The table lists the mean nearest-neighbour distance and density of 12 crystals that contain carbon, calculated with vdW-DF-cx in SIESTA.

```
crystal   structure  mean nearest-neighbour distance (Å)  density (g/cm³)
Zr2HfCN2     I4/mmm                               2.2854              9.2
GeSn4C3        P3m1                               2.2746              6.3
HfTaC2         R-3m                               2.2525             13.7
HfMo2CN2       P3m1                               2.1676             10.6
NbSiSnC        Pmm2                               2.1494              6.1
In2H2C        I-4m2                               2.0514              4.3
KC3          I4/mcm                               2.0491              1.1
V2C       CdI2 type                               2.0161              5.9
HfSiC2          R3m                               1.9810              7.2
Si3SnC4        P3m1                               1.9226              4.4
CrBC           R-3m                               1.7850              5.4
Li4PC2N3       Amm2                               1.6434              1.4
```

HfTaC2 has the highest density in the table at 13.7 g/cm³, while KC3 has the lowest at 1.1 g/cm³. In most cases, the mean nearest-neighbour distance is larger where the density is higher. Compared with KC3, CrBC has a higher density, 5.4 g/cm³ against 1.1 g/cm³, and nevertheless a smaller mean nearest-neighbour distance, 1.7850 Å against 2.0491 Å. A mean density of 10.2 g/cm³ is found for the 4 crystals that contain hafnium, against 4.4 g/cm³ for all others.